# Table of formation energy and volume per atom for crystals of two elements

The formation energy and volume per atom given here for 9 crystals of two elements were calculated, with PBE+D3(BJ) as the method and GPAW as the code. Unlike the other columns, the mean atomic mass is simply worked out from the formula.

```
crystal,formation energy (eV/atom),volume per atom (Å³),mean atomic mass (u)
CuSe (NiAs type),-0.06,16.50,71.26
CuS2 (P6_3/mmc),0.05,17.42,42.56
ZnSe2 (P6_3/mmc),-0.05,20.13,74.44
ZrCl2 (R3m),-1.84,20.90,54.04
CuCl2 (P4/mmm),-0.32,25.02,44.82
TaTe2 (Pa-3),0.06,26.01,145.38
In2Se3 (Imm2),-0.49,28.58,93.31
GaTe (P6_3mc),-0.31,29.88,98.66
KBi2 (cubic Laves),-0.30,35.22,152.35
```

The mean atomic mass and the volume per atom broadly follow each other in this table: where one is higher, the other is mostly larger. Against the tendency, the volume per atom of CuSe is smaller than that of CuCl2 (16.50 Å³ against 25.02 Å³), even though CuSe has the higher mean atomic mass (71.26 u against 44.82 u). At the top of the range in volume per atom sits KBi2 with 35.22 Å³, and at the bottom CuSe with 16.50 Å³.